For 6 crystals of space group P-3m1 that contain molybdenum, the formation energy and lattice parameter a are given in the following table. The values were obtained from calculations with WC in SIESTA 5.4.2. The column of mean atomic mass was not produced by the calculations. It is simply worked out from the formula.

\begin{tabular}{lrrr}
\hline
crystal & formation energy (eV/atom) & a (Å) & mean atomic mass (u) \\
\hline
Zr2MoN3 & -1.59 & 3.20 & 53.40 \\
Ru5Mo & 0.03 & 2.72 & 100.22 \\
Ti2MoN3 & -1.66 & 2.97 & 38.95 \\
Hf2MoN3 & -1.62 & 3.17 & 82.49 \\
WMoN2 & -0.73 & 2.84 & 76.95 \\
Hf3Nb2MoN6 & -1.66 & 3.15 & 75.11 \\
\hline
\end{tabular}

A single element is replaced by the next one down its group in the series Ti2MoN3 -1.66 eV/atom, Zr2MoN3 -1.59 eV/atom, Hf2MoN3 -1.62 eV/atom. Here the formation energy does not change in one direction throughout. In general, the formation energy tends to be higher where the mean atomic mass is higher. This is a tendency, not a strict rule. Not all crystals follow the trend, as Hf2MoN3 and Zr2MoN3 show. The mean atomic mass is higher for Hf2MoN3 (82.49 u versus 53.40 u), but the formation energy of Hf2MoN3, -1.62 eV/atom, is lower than that of Zr2MoN3, -1.59 eV/atom.